Fermi velocity and density of states near the Fermi level of crystals of space group P3m1

For 16 crystals of space group P3m1, the table gives the Fermi velocity and density of states near the Fermi level, as calculated with SCAN in VASP. Before these calculations, the structures had been relaxed with PBE. Mean atomic mass: taken from the formula, not from the calculations.

```
crystal   mean Fermi velocity (×10⁵ m/s)  DOS within 0.2 eV of the Fermi level (states/eV per atom)  mean atomic mass (u)
Co2NCl                               1.6                                                        0.9                  41.8
TaCoMo                               4.0                                                        0.9                 111.9
TaWPC                                2.7                                                        0.9                 101.9
NbCdSb2                              2.5                                                        0.9                 112.2
TaCdSb2                              1.7                                                        0.9                 134.2
ZnCuO2                               2.1                                                        0.7                  40.2
MoSnPbC                              4.9                                                        0.6                 108.5
Hg2BiBr                              6.2                                                        0.4                 172.5
NbRuN2                               5.6                                                        0.4                  55.5
Hg2SbBr                              6.7                                                        0.3                 150.7
MnRhBiAs                             6.6                                                        0.3                 110.4
LiAg                                10.1                                                        0.3                  57.4
ZnSiSb2                              3.9                                                        0.3                  84.2
Hg2PBr                               6.4                                                        0.3                 128.0
GaInAsN                              4.1                                                        0.3                  68.4
InCuAg2                             10.8                                                        0.3                  98.5
```

Fermi velocity and density of states near the Fermi level mostly run opposite: a higher Fermi velocity usually means a lower density of states near the Fermi level. Counterexample: Hg2BiBr and ZnSiSb2. Fermi velocity: 6.2 ×10⁵ m/s and 3.9 ×10⁵ m/s. Density of states near the Fermi level: 0.4 states/eV per atom and 0.3 states/eV per atom. So Hg2BiBr has the higher Fermi velocity and yet the higher density of states near the Fermi level. For the 3 crystals that contain tantalum, the Fermi velocity averages 2.8 ×10⁵ m/s. For the remaining crystals it averages 5.5 ×10⁵ m/s. Fermi velocity: maximum 10.8 ×10⁵ m/s (InCuAg2), minimum 1.6 ×10⁵ m/s (Co2NCl).